### Table of point defects in crystals that contain magnesium with maximum shift of a host atom, gap between filled and empty levels and outward shift of the neighbours

For 9 point defects in crystals that contain magnesium I ran PBE calculations in VASP 6.6.1. The table gives the resulting maximum shift of a host atom, gap between filled and empty levels and outward shift of the neighbours.

```
crystal,crystal structure,defect,max. shift of a host atom (Å),gap between filled and empty levels (eV),mean outward shift of neighbours (Å)
MgZn2SeS2,P3m1,"Se-on-Mg antisite, +1.5% biaxial strain in the (0001) plane, cell of 24 atoms",0.169,0.9,0.13
Mg4ZnSe5,I4/m,"Zn-on-Mg antisite, cell of 30 atoms",0.065,0.8,-0.03
Mg2VBiO6,Pnma,"Bi-on-V antisite, cell of 40 atoms",0.661,1.4,0.21
MgZnCd2Te4,I-4,"Cd-on-Zn antisite, cell of 32 atoms",0.148,1.1,0.15
MgScGaO4,R3m,"Mg-on-Ga antisite, cell of 28 atoms",0.120,0.0,0.06
Mg4SiGeO8,P3m1,"Mg vacancy (site 1 of 2), cell of 27 atoms",0.170,0.0,0.14
MgZn3O4,Pm-3m,"Zn-on-Mg antisite, cell of 32 atoms",0.024,1.0,0.02
BaMg2Bi2,P-3m1,"Ba vacancy, +1.5% biaxial strain in the (0001) plane, cell of 29 atoms",0.072,0.0,-0.06
MgCd2O3,P-3m1,"O vacancy (next to 3 Cd and 3 Mg), cell of 23 atoms",0.152,0.2,0.00
```

Where the outward shift of the neighbours is larger, the maximum shift of a host atom is mostly larger as well. One exception: the Cd-on-Zn antisite in MgZnCd2Te4 has a larger outward shift of the neighbours than the Se-on-Mg antisite in MgZn2SeS2, 0.15 Å against 0.13 Å, but its maximum shift of a host atom is smaller, 0.148 Å against 0.169 Å. The maximum shift of a host atom is largest for the Bi-on-V antisite in Mg2VBiO6, with 0.661 Å, and smallest for the Zn-on-Mg antisite in MgZn3O4, with 0.024 Å.